### Calculated maximum gap near the Fermi level, distance to the site's neighbours and substitution energy of gallium-doped crystals

The table below lists the maximum gap near the Fermi level, distance to the site's neighbours and substitution energy of 11 gallium-doped crystals, all calculated at the PBE level with VASP.

```
crystal    crystal structure                                                                defect  max. gap near the Fermi level (eV)  mean distance to neighbours (Å)  substitution energy (eV)
SiO2                   I-42d     Ga-doped, +1% biaxial strain in the (001) plane, cell of 24 atoms                                5.22                           1.8270                     5.767
YSc2InN4              I4/mmm                                            Ga-doped, cell of 32 atoms                                0.86                           2.3400                     4.120
Si3N4                  I-43d                                            Ga-doped, cell of 28 atoms                                3.88                           1.9189                     2.978
ZrSiC2                  P3m1                                            Ga-doped, cell of 32 atoms                                0.95                           2.1169                     1.806
Mg3ZnO4                 Cmmm                                            Ga-doped, cell of 32 atoms                                2.61                           2.1719                     1.436
Ba2TiSnO6              Fm-3m                                            Ga-doped, cell of 40 atoms                                2.70                           2.0816                     1.339
ZnSiN2                   R3m  Ga-doped, −1.6% biaxial strain in the (0001) plane, cell of 28 atoms                                0.88                           1.8509                     0.961
SiGe5N8                   Pm                                            Ga-doped, cell of 28 atoms                                2.31                           1.9090                     0.753
ZnCdSe2                  R3m                                            Ga-doped, cell of 28 atoms                                0.58                           2.5010                     0.744
Si7Sn                  P-4m2                                            Ga-doped, cell of 32 atoms                                0.29                           2.4205                     0.407
MgZn3O4                 P3m1                                            Ga-doped, cell of 32 atoms                                1.03                           1.9205                    -0.135
```

The distance to the site's neighbours is largest for Ga-doped ZnCdSe2, with 2.5010 Å, and smallest for Ga-doped SiO2, with 1.8270 Å. Taken as a whole, the table shows the distance to the site's neighbours decreasing as the maximum gap near the Fermi level increases, albeit not in every case. The tendency does not hold for Ga-doped Mg3ZnO4 and Ga-doped ZnSiN2. Although the maximum gap near the Fermi level of Ga-doped Mg3ZnO4 is larger (2.61 eV as against 0.88 eV), its distance to the site's neighbours of 2.1719 Å is larger than the 1.8509 Å of Ga-doped ZnSiN2.

Each defect is treated as neutral, with its energy referred to the pure elements as the source or sink of atoms.